Results for crystals of space group P4/mmm that contain nitrogen: density of states near the Fermi level and lattice parameter a

The following table contains calculated density of states near the Fermi level and lattice parameter a for 11 crystals of space group P4/mmm that contain nitrogen. The calculations were done with revTPSS in VASP 6.6.1.

| crystal | DOS within 0.2 eV of the Fermi level (states/eV per atom) | a (Å) |
|---|---|---|
| NbVN2 | 0.6 | 3.058 |
| HfMoN2 | 0.6 | 3.121 |
| TiMoN2 | 0.6 | 3.026 |
| TaWN2 | 0.5 | 3.091 |
| NbRuN2 | 0.5 | 3.111 |
| ZrNbN2 | 0.4 | 3.178 |
| ZrTiN2 | 0.4 | 3.142 |
| TaNbN2 | 0.4 | 3.125 |
| ZrTiCN | 0.3 | 3.195 |
| ZrHfN2 | 0.3 | 3.216 |
| Hf2CN | 0.2 | 3.229 |

In this set, the lattice parameter a is largest for Hf2CN and smallest for TiMoN2. Looking at the lattice parameters a and densities of states near the Fermi level together, a larger lattice parameter a is mostly accompanied by a lower density of states near the Fermi level. For HfMoN2 and TaWN2, the trend is reversed: HfMoN2 has the larger lattice parameter a of the two (3.121 Å and 3.091 Å), but the density of states near the Fermi level of HfMoN2 (0.6 states/eV per atom) is higher than that of TaWN2 (0.5 states/eV per atom). Separating the 4 crystals that contain zirconium from the rest gives mean lattice parameters a of 3.183 Å and 3.109 Å, respectively.